## Crystals of space group Cm compared by minimum optical phonon frequency, maximum zone-centre phonon frequency without LO shift and longitudinal speed of sound

UPET calculations at the PET-OMat-S level gave the minimum optical phonon frequency, maximum zone-centre phonon frequency without LO shift and longitudinal speed of sound of 10 crystals of space group Cm shown in the table.

```
crystal      min. optical phonon at Γ (cm⁻¹)  max. phonon at Γ, no LO shift (cm⁻¹)  longitudinal speed of sound (km/s)
MnFe2CoB2                              137.7                                   560                                6.73
TaAl6Cu2Mo2                             83.8                                   361                                5.69
AlGa5Sb4As2                             42.8                                   332                                4.22
Si2GeSn5                                36.8                                   314                                4.06
In4SbAsP2                               37.1                                   288                                4.01
CrNi10W                                 90.0                                   286                                5.54
Fe3CoNi3                               140.5                                   284                                5.31
GaCuHg2Se3S                             31.4                                   282                                3.45
Zn2CdTe3                                32.3                                   174                                3.40
Sn2Bi2Se5                               27.8                                   152                                2.86
```

There is a tendency for the longitudinal speed of sound to be higher in crystals whose minimum optical phonon frequency is higher. The trend is broken by Fe3CoNi3 and TaAl6Cu2Mo2. With 140.5 cm⁻¹, Fe3CoNi3 has a higher minimum optical phonon frequency than TaAl6Cu2Mo2 with 83.8 cm⁻¹, but the longitudinal speed of sound of Fe3CoNi3 (5.31 km/s) is lower than that of TaAl6Cu2Mo2 (5.69 km/s). The longitudinal speed of sound is highest for MnFe2CoB2 (6.73 km/s) and lowest for Sn2Bi2Se5 (2.86 km/s).